For 7 films with (001) faces that contain oxygen, I calculated the work function and density of states near the Fermi level with LDA in Quantum ESPRESSO 7.5, and the results are in the table below.

```
crystal	crystal structure	film	work function (eV)	DOS within 0.2 eV of the Fermi level (states/eV per atom)
Ti3Se2O4(001)	–	9 Å, Se at the surface	5.491	0.52
CoNi2O3(001)	Immm	8.9 Å	5.150	0.92
MgCuO2(001)	I4_1/amd	6.8 Å	4.766	0.35
VO2(001)	P4_2/mnm	6.8 Å	4.707	0.65
Ti3O5(001)	Cmcm	14.6 Å	3.493	0.48
YTiO3(001)	Pnma	10.4 Å	3.336	0.59
Ba2IrO4(001)	I4/mmm	13.1 Å	2.356	0.49
```

For these crystals, the density of states near the Fermi level does not follow the work function in any obvious way. Looking at density of states near the Fermi level, CoNi2O3(001) comes out highest at 0.92 states/eV per atom and MgCuO2(001) lowest at 0.35 states/eV per atom.